Calculated mean nearest-neighbour distance and formation energy of crystals that contain tin

The following mean nearest-neighbour distance and formation energy of 15 crystals that contain tin come from calculations I ran in MACE with MACE-MPA-0+D3(BJ). Calculations of this kind do not show whether all of these crystals can be made, and some of them exist only on paper.

| crystal | structure | mean nearest-neighbour distance (Å) | formation energy (eV/atom) |
|---|---|---|---|
| SnSiO4 | P-3m1 | 1.7412 | -1.995 |
| HfSiGeSnO8 | I-4m2 | 1.7836 | -2.402 |
| KLaSn2O6 | Fm-3m | 2.2015 | -2.295 |
| Cs2SnSe3 | C2/m | 2.8653 | -0.974 |
| K2Sn2O3 | R-3m | 2.3377 | -1.635 |
| SrCaTiSnO6 | Pmmm | 2.1258 | -2.872 |
| HfTiSn2S8 | C2/m | 2.4925 | -1.009 |
| ZrHf2SnO8 | I-42m | 2.0470 | -3.218 |
| Mg2ZrSnO6 | I4/m | 2.0902 | -2.453 |
| Si2GeSnO8 | P3m1 | 1.6732 | -2.139 |
| PtSnS | P2_13 | 2.5141 | -0.606 |
| Cs2Sn2Br3Cl3 | P-4m2 | 3.0517 | -1.593 |
| NaSnN | P6_3mc | 2.3034 | -0.248 |
| Sn3PbO4 | Pmm2 | 2.2436 | -1.451 |
| RbKSn2O3 | R-3m | 2.3551 | -1.621 |

Where the formation energy is higher, the mean nearest-neighbour distance tends to be larger too. The tendency does not hold for NaSnN and Cs2Sn2Br3Cl3. Although NaSnN has the higher formation energy, -0.248 eV/atom compared with -1.593 eV/atom, its mean nearest-neighbour distance of 2.3034 Å is smaller than the 3.0517 Å of Cs2Sn2Br3Cl3. I find the largest value of mean nearest-neighbour distance for Cs2Sn2Br3Cl3, 3.0517 Å, and the smallest for Si2GeSnO8, 1.6732 Å. Although the formation energy of Cs2Sn2Br3Cl3 (-1.593 eV/atom) is close to that of RbKSn2O3 (-1.621 eV/atom), their values of mean nearest-neighbour distance, 3.0517 Å and 2.3551 Å, are well separated.